We look at 7 films with (100) faces that contain tin in this table. The ionisation energy, electron affinity and band gap were calculated with PBEsol, using Quantum ESPRESSO.

| crystal | crystal structure | film | ionisation energy (eV) | electron affinity (eV) | band gap (eV) |
|---|---|---|---|---|---|
| GeSnO4(100) | Pmn2_1 | 7.7 Å | 6.67 | 6.164 | 0.5 |
| SiSn(100) | Ama2 | 8.4 Å, H-capped | 4.61 | 3.615 | 1.0 |
| SnO2(100) | – | 12 Å, O at the surface | 8.07 | 6.586 | 1.5 |
| Zn2GeSn2O8(100) | C2/m | 15.6 Å | 7.32 | 5.523 | 1.8 |
| Cs2SnBrCl5(100) | I4mm | 14.8 Å | 7.00 | 4.695 | 2.3 |
| Sr2HfSnO6(100) | I4/m | 5.7 Å | 5.44 | 2.488 | 3.0 |
| MgGe3SnO8(100) | – | 10 Å, Sn at the surface | 6.11 | 2.738 | 3.4 |

The band gap and the electron affinity mostly move in opposite directions here. Where the band gap is larger, the electron affinity is usually smaller. Zn2GeSn2O8(100) and SiSn(100) break the pattern. Zn2GeSn2O8(100) has the larger band gap, at 1.8 eV against 1.0 eV. Its electron affinity, 5.523 eV, is larger than the 3.615 eV of SiSn(100). The largest band gap belongs to MgGe3SnO8(100) (3.4 eV). The smallest band gap belongs to GeSnO4(100) (0.5 eV).